**Longitudinal speed of sound, minimum direct gap and bulk modulus in crystals that contain oxygen, calculated values**

The table lists 9 crystals that contain oxygen. For each crystal it gives the longitudinal speed of sound, minimum direct gap and bulk modulus. All values were calculated with RPBE in SIESTA.

| crystal | structure | longitudinal speed of sound (km/s) | minimum direct gap (eV) | bulk modulus (GPa) |
|---|---|---|---|---|
| ZrSnO3 | cubic perovskite | 6.48 | 1.82 | 147 |
| SiO2 | P3_121 | 6.12 | 6.00 | 39 |
| SiO2 | P3_221 | 6.15 | 6.00 | 40 |
| SrTiO3 | cubic perovskite | 7.71 | 2.18 | 151 |
| ZrO2 | I4_1/amd | 6.77 | 3.98 | 159 |
| MgZnCd2O4 | Pm | 5.18 | 0.74 | 106 |
| ScInO3 | R32 | 6.60 | 2.80 | 147 |
| Ba2NbAlO6 | Fm-3m | 6.62 | 2.88 | 147 |
| Sc3AlO6 | R3 | 8.60 | 4.39 | 169 |

Crystals with a higher longitudinal speed of sound mostly have a higher bulk modulus as well. This is a tendency, not a strict rule. SiO2 (P3_121) and MgZnCd2O4 go against this tendency. SiO2 (P3_121) has the higher longitudinal speed of sound, 6.12 km/s against 5.18 km/s. Yet its bulk modulus is lower, 39 GPa against 106 GPa. Of all crystals here, Sc3AlO6 has the highest bulk modulus. Its value is 169 GPa. The lowest bulk modulus is that of SiO2 (P3_121), at 39 GPa.